Calculated mean nearest-neighbour distances of crystals of space group I4/mmm

For 12 crystals of space group I4/mmm, the mean nearest-neighbour distances were calculated with SG4 in VASP. The values are collected in the following table. Do not count the mean atomic mass among the results. You can work it out from the formula.

```
crystal     mean nearest-neighbour distance (Å)  mean atomic mass (u)
AlO                                      1.9209                    21
InO                                      2.1969                    65
Y2SeO2                                   2.4124                    58
Bi2SeO2                                  2.5001                   106
Nb3Ni4                                   2.5699                    73
SrCu2Ge2                                 2.6092                    72
SrPd2Ge2                                 2.6761                    89
Nb3Pd4                                   2.7050                   101
SrAg2Ge2                                 2.7088                    90
Nb3Pt4                                   2.7133                   151
Ba2HfSe2S2                               2.7221                    96
InTe                                     2.9128                   121
```

In this set, InTe has the largest mean nearest-neighbour distance: 2.9128 Å. AlO lies at the other end, with 1.9209 Å. There is a trend here. As the mean nearest-neighbour distance goes up, the mean atomic mass tends to go up too. Expect some exceptions. Here is a case that breaks the rule. SrPd2Ge2 has a mean nearest-neighbour distance of 2.6761 Å, Bi2SeO2 one of 2.5001 Å. So the mean nearest-neighbour distance is larger for SrPd2Ge2. Its mean atomic mass is 89 u, though, and that is lower than 106 u for Bi2SeO2.